We calculated the formation energy, maximum atomic spin moment and volume per atom of 11 crystals of space group P6_3/mmc that contain lead with PBE in VASP 6.6.1 and list the results below.

| crystal | formation energy (eV/atom) | max. spin moment of an atom (μB) | volume per atom (Å³) |
|---|---|---|---|
| PrAuPb | -0.618 | 2.19 | 26.8 |
| GdAgPb | -0.391 | 6.85 | 25.5 |
| GdCuPb | -0.363 | 6.80 | 23.5 |
| GdZnPb | -0.350 | 6.82 | 24.8 |
| GdHgPb | -0.339 | 6.81 | 27.5 |
| GdInPb | -0.290 | 6.78 | 28.7 |
| GdMnPb | -0.073 | 6.69 | 23.9 |
| LaCrPb | -0.039 | 3.72 | 27.4 |
| Mn6Sn3PbC | 0.052 | 2.14 | 16.1 |
| Fe6Sn3PbC | 0.090 | 1.94 | 15.5 |
| Nb2Co3Pb | 0.175 | 0.00 | 14.9 |

- No crystal in the table exceeds Nb2Co3Pb in formation energy, at 0.175 eV/atom, and none falls below PrAuPb, at -0.618 eV/atom.
- The formation energy broadly decreases as the maximum atomic spin moment increases across the table.
- Compared with PrAuPb, GdHgPb has a larger maximum atomic spin moment (6.81 μB against 2.19 μB) but a higher formation energy (-0.339 eV/atom against -0.618 eV/atom), contrary to the trend.
- A mean formation energy of -0.301 eV/atom is found for the 6 crystals that contain gadolinium, compared with -0.068 eV/atom for all others.

Calculated with PBE, volumes are usually slightly above measured values and densities slightly below.